## Point defects in crystals that contain oxygen: computed maximum atomic spin moment and gap between filled and empty levels

The table below covers 9 point defects in crystals that contain oxygen. Its columns give the maximum atomic spin moment and gap between filled and empty levels. None of these values was measured. They come from PBE+D3(BJ) calculations in Quantum ESPRESSO. The crystal structures were relaxed beforehand with a different method, PBEsol.

```
crystal    crystal structure                        defect  max. spin moment of an atom (μB)  gap between filled and empty levels (eV)
CaH2CClO3               C2/m  Cl vacancy, cell of 31 atoms                              0.06                                      0.00
SiGeO4                C222_1    In-doped, cell of 24 atoms                              0.15                                      0.00
Si2N2O                Cmc2_1    Sb-doped, cell of 30 atoms                              0.18                                      0.52
SiGeSn2O8                 C2    Sb-doped, cell of 24 atoms                              0.20                                      0.22
K3BiO3                 P2_13    Pb-doped, cell of 28 atoms                              0.21                                      0.47
AlGa2InO6                 R3  In vacancy, cell of 39 atoms                              0.42                                      0.04
In2Si2O7                C2/m                       14.3% N                              0.47                                      0.66
Al2O3                   C2/m     N-doped, cell of 30 atoms                              0.55                                      1.65
GeO2                  P3_121                       16.7% N                              0.61                                      1.00
```

Compare the gap between filled and empty levels with the maximum atomic spin moment. On the whole, a larger gap between filled and empty levels comes with a larger maximum atomic spin moment. Take Sb-doped Si2N2O and the In vacancy in AlGa2InO6. The gap between filled and empty levels of Sb-doped Si2N2O is larger, 0.52 eV against 0.04 eV. But its maximum atomic spin moment is smaller, 0.18 μB against 0.42 μB.